We calculated the minimum optical phonon frequency, density and maximum zone-centre phonon frequency without LO shift of 9 crystals that contain aluminium with PBEsol as implemented in VASP, and the values are collected in the table.

| crystal | structure | min. optical phonon at Γ (cm⁻¹) | density (g/cm³) | max. phonon at Γ, no LO shift (cm⁻¹) |
|---|---|---|---|---|
| TiAlCuPt | P4mm | 111.25 | 9.95 | 316.0 |
| Nb3Al | Fm-3m | 102.64 | 7.43 | 307.3 |
| MnAlCd2 | Heusler | 113.01 | 7.25 | 203.7 |
| NbAl | P-3m1 | -48.39 | 5.88 | 346.0 |
| TiAl2Mo | Pmmm | 36.48 | 5.39 | 360.4 |
| AlGa3Sb4 | P3m1 | 36.77 | 5.22 | 318.9 |
| Zn2AlAgSe4 | I-42m | 43.77 | 5.19 | 356.5 |
| Al2GaSb2As | Imm2 | 60.75 | 4.54 | 346.6 |
| Al3Cu | Cmmm | 95.47 | 4.07 | 399.9 |

Among these crystals, the density reached its maximum of 9.95 g/cm³ for TiAlCuPt and its minimum of 4.07 g/cm³ for Al3Cu. On the whole, the maximum zone-centre phonon frequency without LO shift and the density moved in opposite directions: crystals whose maximum zone-centre phonon frequency without LO shift was higher mostly had a lower density. Compared with MnAlCd2, TiAlCuPt had a higher maximum zone-centre phonon frequency without LO shift (316.0 cm⁻¹ against 203.7 cm⁻¹) but a higher density (9.95 g/cm³ against 7.25 g/cm³), contrary to the trend. A further exception was found for TiAl2Mo and Al2GaSb2As. Although the maximum zone-centre phonon frequency without LO shift of TiAl2Mo was higher (360.4 cm⁻¹ vs. 346.6 cm⁻¹), its density of 5.39 g/cm³ was higher than the 4.54 g/cm³ of Al2GaSb2As. Negative values in the table denote imaginary phonon frequencies, which indicated that the structure was not stable in this form.